Results for crystals that contain zirconium: volume per atom, density of states near the Fermi level and formation energy

We calculated the volume per atom, density of states near the Fermi level and formation energy of 8 crystals that contain zirconium with PBEsol, using VASP. The results are collected in the table. The mean atomic mass is given by the formula of each crystal and was not computed.

| crystal | volume per atom (Å³) | mean atomic mass (u) | DOS within 0.2 eV of the Fermi level (states/eV per atom) | formation energy (eV/atom) |
|---|---|---|---|---|
| CaZrNi6B (P4mm) | 12.43 | 55 | 0.415 | -0.32 |
| ZrTaGe2 (Pmm2) | 17.67 | 104 | 0.480 | -0.36 |
| Zr6NiSn2 (P-62m) | 20.84 | 94 | 1.037 | -0.49 |
| ZrAu (P4/nmm) | 19.32 | 144 | 0.522 | -0.58 |
| Zr2Si3Ge (C2) | 16.56 | 57 | 0.330 | -0.65 |
| ZrHfC2 (R-3m) | 12.47 | 73 | 0.150 | -0.98 |
| ZrCdSeO2 (P4/mmm) | 18.14 | 63 | 0.229 | -1.80 |
| ZrCuO3 (R-3) | 11.34 | 41 | 0.881 | -2.14 |

If one sorts the crystals by volume per atom, the mean atomic mass mostly increases along with it: a larger volume per atom tends to come with a higher mean atomic mass. Compare Zr6NiSn2 with ZrTaGe2. The volume per atom of Zr6NiSn2 is larger (20.84 Å³ against 17.67 Å³), while its mean atomic mass is lower (94 u against 104 u), contrary to the tendency. No crystal in the table exceeds the volume per atom of Zr6NiSn2, which is 20.84 Å³, and none falls below that of ZrCuO3, which is 11.34 Å³.